**Computed densities for a set of crystals that contain molybdenum**

The table lists the densities of 11 crystals that contain molybdenum, calculated with r2SCAN+rVV10 in the unnamed code. The column of mean atomic mass derives from composition alone.

<table>
<tr><th>crystal</th><th>density (g/cm³)</th><th>mean atomic mass (u)</th></tr>
<tr><td>MoSi2 (I4/mmm)</td><td>6.33</td><td>50.71</td></tr>
<tr><td>MoSi2 (Fddd)</td><td>6.36</td><td>50.71</td></tr>
<tr><td>MoS2 (P6_3/mmc)</td><td>4.90</td><td>53.36</td></tr>
<tr><td>MoS2 (3R-MoS2 type)</td><td>4.91</td><td>53.36</td></tr>
<tr><td>MoS2 (2H-MoS2 type)</td><td>4.90</td><td>53.36</td></tr>
<tr><td>MoS2 (fluorite)</td><td>5.31</td><td>53.36</td></tr>
<tr><td>MoSe2 (2H-MoS2 type)</td><td>6.80</td><td>84.63</td></tr>
<tr><td>MoTe2 (P2_1/m)</td><td>7.46</td><td>117.05</td></tr>
<tr><td>MoTe2 (P-6m2)</td><td>7.32</td><td>117.05</td></tr>
<tr><td>MoTe2 (P6_3/mmc)</td><td>7.57</td><td>117.05</td></tr>
<tr><td>MoTe2 (2H-MoS2 type)</td><td>7.57</td><td>117.05</td></tr>
</table>

Where the mean atomic mass is higher, the density is mostly higher too. The trend does not hold for MoS2 (P6_3/mmc) against MoSi2 (I4/mmm). Although MoS2 (P6_3/mmc) has a higher mean atomic mass, 53.36 u compared with 50.71 u, its density of 4.90 g/cm³ is lower than the 6.33 g/cm³ of MoSi2 (I4/mmm). MoS2 (P6_3/mmc) is less dense than MoSi2 (I4/mmm) even though its atoms are heavier. The reason is the volume per atom: 18.1 Å³ for MoS2 (P6_3/mmc) against 13.3 Å³ for MoSi2 (I4/mmm). Density equals the mean atomic mass divided by this volume. MoS2 (3R-MoS2 type) and MoSi2 (Fddd) form a further exception. Although MoS2 (3R-MoS2 type) has a higher mean atomic mass (53.36 u, compared with 50.71 u for MoSi2 (Fddd)), its density is lower: 4.91 g/cm³, compared with 6.36 g/cm³. Density is the mean atomic mass over the volume per atom. The atoms of MoS2 (3R-MoS2 type) are heavier, but its volume per atom, 18.0 Å³, exceeds that of MoSi2 (Fddd), 13.2 Å³, by enough to make MoS2 (3R-MoS2 type) the less dense crystal.